## Band gaps of crystals that contain oxygen

Below are band gaps of 7 crystals that contain oxygen. We calculated them with VASP 6.6.1 at the r2SCAN level. All calculations start from structures relaxed with LDA. The column for mean atomic mass comes from the formula alone.

```
crystal         structure  band gap (eV)  mean atomic mass (u)
MgSiO3               Pnma          7.025                  20.1
MgO              P4_2/mnm          4.277                  20.2
Ba2Ca2Hf3TiO12        P-4          3.256                  56.5
NaNbO3                R3c          3.219                  32.8
ScGa2InO6           P-3m1          2.943                  39.5
NbAlO4              P-4m2          2.705                  30.6
TiTaPb2O6          P4/mmm          0.000                  73.9
```

MgSiO3 has the largest band gap here (7.025 eV). TiTaPb2O6 has the smallest (0.000 eV). In this table, the mean atomic mass tends to drop as the band gap rises. Compare Ba2Ca2Hf3TiO12 (band gap 3.256 eV, mean atomic mass 56.5 u) with NbAlO4 (band gap 2.705 eV, mean atomic mass 30.6 u). Here the crystal with the larger band gap has the higher mean atomic mass.